## Calculated layer spacing and energy above the bulk for sheets that contain oxygen

Each row holds one of 12 sheets that contain oxygen, with its layer spacing and energy above the bulk as calculated by r2SCAN+rVV10 in the unnamed code.

| crystal | form | layer spacing (Å) | energy above the bulk (J/m²) |
|---|---|---|---|
| MnCrAl2Cl4O4 | 2 layers | 7.80 | 0.248 |
| NbI2O | 2 layers | 7.42 | 0.265 |
| NiIClO8 | 2 layers | 7.19 | 0.251 |
| Tl2O | 4 layers | 6.38 | 0.392 |
| MgMn2O8 | 3 layers | 5.71 | 0.374 |
| SnPb3O4 | 2 layers | 5.07 | 0.476 |
| CuSn3O4 | 3 layers | 4.74 | 0.448 |
| MgH2O2 | 2 layers | 4.62 | 0.586 |
| Pt4SeS3O4 | 2 layers | 4.53 | 1.000 |
| NiO2 | 2 layers | 4.37 | 0.387 |
| ZnPbO2 | 4 layers | 4.35 | 0.497 |
| V2O5 | 2 layers | 4.35 | 0.506 |

MgH2O2 and Pt4SeS3O4 have nearly the same layer spacing (4.62 Å and 4.53 Å) but clearly different energies above the bulk (0.586 J/m² and 1.000 J/m²). In most cases, a crystal whose layer spacing is larger has a lower energy above the bulk. The tendency does not hold for SnPb3O4 and NiO2. Although SnPb3O4 has a larger layer spacing (5.07 Å, against 4.37 Å for NiO2), its energy above the bulk of 0.476 J/m² is higher than the 0.387 J/m² of NiO2.